### Density of states near the Fermi level, work function and surface energy across films that contain iridium

I ran r2SCAN calculations in VASP on 13 films that contain iridium, and the table below collects their density of states near the Fermi level, work function and surface energy.

```
crystal           crystal structure    film  DOS within 0.2 eV of the Fermi level (states/eV per atom)  work function (eV)  surface energy (J/m²)
IrRu(10-10)                   P-3m1   7.0 Å                                                       1.15                 5.1                  2.875
CuIr(11-20)                    R-3m   5.3 Å                                                       1.10                 5.0                  2.494
TiIrSi2(010)                 Pmc2_1  13.9 Å                                                       0.56                 4.7                  1.627
IrMo(001)                      Pmma  14.4 Å                                                       0.82                 5.0                  2.578
IrO2(110)                      Pa-3   8.6 Å                                                       0.65                 5.3                  2.284
Al6Cu3Ir(11-20)                P3m1   8.3 Å                                                       0.25                 4.7                  1.427
IrGe(010)                      Pnma   5.3 Å                                                       0.41                 4.9                  1.749
NiIrSi4(11-20)                 R-3m   7.8 Å                                                       0.37                 5.1                  1.431
IrSi2(111)                 fluorite  13.1 Å                                                       0.43                 5.1                  1.174
NbIrSi(001)                    Pnma   3.6 Å                                                       0.86                 4.2                  2.646
GaNiIrBi(100)                Pmn2_1   7.8 Å                                                       0.51                 4.3                  0.964
CoIrSiGe(100)                  P2_1  18.4 Å                                                       0.51                 4.6                  1.657
Ti3In3Ir2(10-10)              P-62m   6.3 Å                                                       0.75                 4.3                  1.937
```

The highest density of states near the Fermi level in the table belongs to IrRu(10-10), at 1.15 states/eV per atom, and the lowest to Al6Cu3Ir(11-20), at 0.25 states/eV per atom. Crystals with a higher surface energy mostly have a higher density of states near the Fermi level as well, though not in every case. Compare NiIrSi4(11-20) with GaNiIrBi(100): NiIrSi4(11-20) has the higher surface energy (1.431 J/m² versus 0.964 J/m²), but a density of states near the Fermi level (0.37 states/eV per atom) that is lower than that of GaNiIrBi(100) (0.51 states/eV per atom). A second exception: IrGe(010) has the higher surface energy (1.749 J/m² against 1.627 J/m² for TiIrSi2(010)), yet its density of states near the Fermi level is lower (0.41 states/eV per atom against 0.56 states/eV per atom).